## Calculated minimum direct gap and formation energy of crystals that contain magnesium

The table below gives the minimum direct gap and formation energy of 14 crystals that contain magnesium, which I calculated with r2SCAN in the unnamed plane-wave code.

| crystal | minimum direct gap (eV) | formation energy (eV/atom) |
|---|---|---|
| Mg2Ge2Sb3P (C2) | 0.92 | −0.1850 |
| Mg2Zn3Te3Se2 (R3m) | 1.20 | −0.8709 |
| MgCd4Te5 (R3m) | 1.39 | −0.6652 |
| MgZnCd2Te4 (Amm2) | 1.50 | −0.6769 |
| Mg7ZnSe8 (Cmmm) | 1.80 | −1.3370 |
| Mg2SbN3 (Cmc2_1) | 1.98 | −0.5296 |
| Mg2Zn3O5 (Imm2) | 2.13 | −2.1128 |
| Mg2PbSe2S (P-3m1) | 2.17 | −1.2037 |
| MgZnO2 (Cmmm) | 2.60 | −2.2192 |
| CaMgC4 (Cmmm) | 2.98 | 0.0414 |
| MgTi2PbO6 (Pmm2) | 3.31 | −2.7742 |
| Mg4ZnO5 (I4/m) | 4.77 | −2.6871 |
| Mg4ClF7 (Pm) | 5.14 | −3.4889 |
| MgSiO3 (R-3) | 7.21 | −2.9595 |

At the top end of minimum direct gap is MgSiO3 with 7.21 eV. At the bottom end is Mg2Ge2Sb3P with 0.92 eV. On the whole, the minimum direct gap falls as the formation energy rises, though not for every pair. CaMgC4 goes against this. Its formation energy is higher than that of Mg2Zn3Te3Se2 (0.0414 eV/atom against −0.8709 eV/atom), yet its minimum direct gap is larger (2.98 eV against 1.20 eV).